**Calculated effective hole mass, minimum direct gap, density and effective electron mass of crystals that contain indium**

The effective hole mass, minimum direct gap, density and effective electron mass given here for 12 crystals that contain indium were calculated, with r2SCAN+D3(BJ) as the method and VASP 6.6.1 as the code. The calculations do not establish that all of these crystals can be made, and a few of them exist only on paper.

\begin{tabular}{lrrrrr}
\hline
crystal & structure & hole mass (mₑ) & minimum direct gap (eV) & density (g/cm³) & electron mass (mₑ) \\
\hline
GaInS3 & Cmc2\_1 & 0.8 & 2.4 & 4.19 & 0.2 \\
Ga3InS4 & P3m1 & 0.5 & 1.8 & 4.16 & 0.6 \\
AlIn7S8 & Cm & 0.4 & 1.5 & 4.37 & 0.2 \\
In4SeS3 & P1 & 0.4 & 1.9 & 5.36 & 0.3 \\
InBi2SbTe6 & Cm & 0.4 & 0.7 & 7.01 & 0.2 \\
Ga7InTe3Se5 & P3m1 & 0.3 & 0.6 & 5.26 & 0.1 \\
AlIn2Se3 & P1 & 0.3 & 1.4 & 4.90 & 0.2 \\
Ga3In5Se5S3 & Pm & 0.3 & 1.1 & 4.99 & 0.2 \\
In6TeSe2S3 & Cm & 0.3 & 1.0 & 5.08 & 0.1 \\
In8Se5S3 & P3m1 & 0.3 & 1.0 & 5.15 & 0.2 \\
GaIn3Se3S & P3m1 & 0.3 & 0.9 & 5.17 & 0.1 \\
GaIn3Se4 & P3m1 & 0.2 & 0.8 & 5.36 & 0.1 \\
\hline
\end{tabular}

The minimum direct gap and the effective electron mass broadly follow each other in this table: where one is larger, the other is mostly larger. Against the tendency, the effective electron mass of In6TeSe2S3 is smaller than that of InBi2SbTe6 (0.1 mₑ against 0.2 mₑ), even though In6TeSe2S3 has the larger minimum direct gap (1.0 eV against 0.7 eV). At the top of the range in minimum direct gap sits GaInS3 with 2.4 eV, and at the bottom Ga7InTe3Se5 with 0.6 eV. For the 3 entries that contain tellurium, the minimum direct gap averages 0.8 eV. The remaining entries average 1.4 eV.